Below are 9 crystals that contain hafnium with their mean nearest-neighbour distance, formation energy and density. The values come from PBE calculations run in CP2K.

| crystal | structure | mean nearest-neighbour distance (Å) | formation energy (eV/atom) | density (g/cm³) |
|---|---|---|---|---|
| HfC | WC type | 2.36 | -0.30 | 12.1 |
| HfC | zinc blende | 2.18 | -0.42 | 10.0 |
| HfTaSi4 | P2/c | 2.57 | -0.49 | 8.5 |
| HfSe2 | P4_2/nmc | 2.68 | -1.06 | 7.8 |
| HfSn3O8 | P-4m2 | 2.05 | -1.85 | 7.7 |
| ZrHfSn2Pb4O12 | Amm2 | 2.15 | -1.85 | 8.7 |
| ZrHf3N4 | C2/m | 2.25 | -1.89 | 12.1 |
| HfTiPb2O6 | Pmm2 | 2.05 | -2.46 | 8.8 |
| HfTiO4 | P2_1/c | 1.98 | -3.29 | 6.9 |

The formation energy is highest for HfC (WC type), at -0.30 eV/atom, and lowest for HfTiO4, at -3.29 eV/atom. There is a broad trend in the table. A larger mean nearest-neighbour distance tends to go with a higher formation energy, though not in every case.

HfSe2 and HfC (WC type) go against this. Although HfSe2 has the larger mean nearest-neighbour distance of the two (2.68 Å and 2.36 Å), its formation energy of -1.06 eV/atom is lower than the -0.30 eV/atom of HfC (WC type). Splitting the table helps here. The 4 crystals that contain oxygen have a mean formation energy of -2.36 eV/atom, the others one of -0.83 eV/atom.